**Results for crystals of space group Cc: formation energy and mean nearest-neighbour distance**

The following table gives the formation energy and mean nearest-neighbour distance of 12 crystals of space group Cc, as calculated in UPET with PET-OMat-S+D3(BJ). No calculation was needed for the mean atomic mass, since it follows from the formula.

```
crystal   mean atomic mass (u)  formation energy (eV/atom)  mean nearest-neighbour distance (Å)
Al2S3                    30.03                       -1.15                                 2.22
Al2GaP3                  36.10                       -0.52                                 2.36
ZnInSiN3                 41.72                       -0.61                                 1.85
Ga2S3                    47.13                       -0.77                                 2.26
Cu2GeS3                  49.32                       -0.39                                 2.24
GaInS3                   56.14                       -0.69                                 2.30
Cd4SiS6                  60.92                       -0.73                                 2.35
In2S3                    65.16                       -0.65                                 2.47
Cd4SnS6                  69.16                       -0.59                                 2.48
Al2Te3                   87.35                       -0.36                                 2.60
Ga2Te2Se                 94.72                       -0.37                                 2.49
Ga2Te3                  104.45                       -0.28                                 2.61
```

The mean nearest-neighbour distance and the formation energy mostly move in the same direction. A crystal with a larger mean nearest-neighbour distance usually also has a higher formation energy. One exception: In2S3 has a larger mean nearest-neighbour distance than Cu2GeS3 (2.47 Å against 2.24 Å), while the formation energy of In2S3 is lower (-0.65 eV/atom against -0.39 eV/atom). The mean formation energy is -0.34 eV/atom for the 3 crystals that contain tellurium, and -0.68 eV/atom for all the others.